Listed below are the outward shift of the neighbours and gap between filled and empty levels of 13 point defects in crystals that contain oxygen. None of the values is taken from experiment: each was calculated with r2SCAN, with VASP used for the runs.

| crystal | crystal structure | defect | mean outward shift of neighbours (Å) | gap between filled and empty levels (eV) |
|---|---|---|---|---|
| ScAl2BiO6 | R3 | Sc vacancy, cell of 39 atoms | 0.2 | 0.05 |
| ScInO3 | R-3 | In vacancy, cell of 39 atoms | 0.2 | 0.70 |
| HfNb2O6 | P4_2/mnm | Hf vacancy, cell of 35 atoms | 0.1 | 0.00 |
| Zn4GeSnO8 | F-43m | Zn vacancy, cell of 27 atoms | 0.1 | 0.00 |
| LuAl3O6 | R3 | Lu vacancy, cell of 39 atoms | 0.1 | 0.28 |
| La2O3 | P-3m1 | O vacancy (6-fold site), cell of 29 atoms | 0.1 | 0.70 |
| HfTiO4 | P2_1 | O vacancy (site 4 of 4), cell of 23 atoms | 0.0 | 0.82 |
| ZrHfO4 | Pc | Hf-on-Zr antisite, cell of 24 atoms | 0.0 | 4.51 |
| Zr3TiO8 | I-42m | O vacancy (3-fold site), cell of 23 atoms | 0.0 | 0.72 |
| Al2GaInO6 | Cm | O vacancy (next to 2 Ga and 1 In), cell of 29 atoms | -0.1 | 2.55 |
| SiGeO4 | I-4 | Si vacancy, cell of 29 atoms | -0.2 | 3.98 |
| SiGe3O8 | C2 | O vacancy (site 4 of 4), cell of 23 atoms | -0.3 | 4.55 |
| CsP2H5O8 | P-1 | O vacancy (site 7 of 8), cell of 31 atoms | -1.0 | 6.42 |

On the whole, a larger gap between filled and empty levels is accompanied by a smaller outward shift of the neighbours, though some exceptions occur. An exception to this is found in the In vacancy in ScInO3 and the Hf vacancy in HfNb2O6. The gap between filled and empty levels of the In vacancy in ScInO3 is larger (0.70 eV against 0.00 eV), yet its outward shift of the neighbours is larger, at 0.2 Å compared with 0.1 Å. A second departure from the trend is seen for the Hf-on-Zr antisite in ZrHfO4 and the O vacancy in Al2GaInO6. Here the larger gap between filled and empty levels is held by the Hf-on-Zr antisite in ZrHfO4, at 4.51 eV as opposed to 2.55 eV, whereas its outward shift of the neighbours of 0.0 Å is larger than the value of -0.1 Å calculated for the O vacancy in Al2GaInO6.